For 7 crystals that contain zirconium, we calculated the volume per atom, density of states near the Fermi level and density with SCAN, using VASP 6.6.1, and gathered the results in the table. The mean atomic mass is simply worked out from the formula, not calculated like the other properties.

| crystal | structure | volume per atom (Å³) | mean atomic mass (u) | DOS within 0.2 eV of the Fermi level (states/eV per atom) | density (g/cm³) |
|---|---|---|---|---|---|
| ZrNiRuSi2 | I-4m2 | 14.3 | 61.4 | 0.43 | 7.140 |
| ZrPtRuSi2 | I-4m2 | 15.3 | 88.7 | 0.33 | 9.650 |
| ZrGaNi2 | Heusler | 13.8 | 69.6 | 0.74 | 8.399 |
| ZrInNi2 | Heusler | 15.2 | 80.9 | 0.75 | 8.842 |
| ZrC | P6_3/mmc | 15.4 | 51.6 | 0.08 | 5.578 |
| ZrTiSi4 | F222 | 15.3 | 41.9 | 0.33 | 4.546 |
| ZrAlNi2 | Heusler | 13.9 | 58.9 | 0.75 | 7.031 |

The volume per atom generally moves against the density of states near the Fermi level. Crystals with a higher density of states near the Fermi level mostly show a smaller volume per atom, even if not all of them do. ZrInNi2 and ZrGaNi2 go against this trend. ZrInNi2 has the higher density of states near the Fermi level (0.75 states/eV per atom against 0.74 states/eV per atom), yet its volume per atom is larger, at 15.2 Å³ against 13.8 Å³. Averaged over the 4 crystals that contain nickel, the density of states near the Fermi level is 0.67 states/eV per atom. Averaged over all the others, it is 0.25 states/eV per atom. The series ZrAlNi2 0.75 states/eV per atom, ZrGaNi2 0.74 states/eV per atom, ZrInNi2 0.75 states/eV per atom shows no steady trend in density of states near the Fermi level down the group.